## Calculated ionisation energy, band gap and electron affinity across films that contain tin

The values of ionisation energy, band gap and electron affinity in the table come from PBE calculations in SIESTA on 6 films that contain tin. A relaxation with r2SCAN precedes these calculations and fixes the structures.

```
crystal         crystal structure              film  ionisation energy (eV)  band gap (eV)  electron affinity (eV)
HfSnO4(010)                P2_1/c             7.2 Å                    7.54            2.3                   5.199
Cs2SnI6(111)                Fm-3m             6.7 Å                    5.45            0.6                   4.798
Si3Sn(11-20)                 P3m1   6.0 Å, H-capped                    5.06            2.1                   3.005
SiSn(010)                    Imm2  11.1 Å, H-capped                    4.56            0.8                   3.731
SnPbSe2(11-20)               R-3m            13.0 Å                    4.38            0.8                   3.621
BaSnS2(010)                P2_1/c            12.5 Å                    3.58            2.0                   1.605
```

Where the electron affinity is larger, the ionisation energy is usually higher too. An exception is SiSn(010), whose electron affinity of 3.731 eV is larger than that of Si3Sn(11-20) (3.005 eV), while its ionisation energy, 4.56 eV, is lower than that of Si3Sn(11-20), 5.06 eV. Of all entries, HfSnO4(010) has the largest electron affinity, at 5.199 eV, and BaSnS2(010) has the smallest, at 1.605 eV.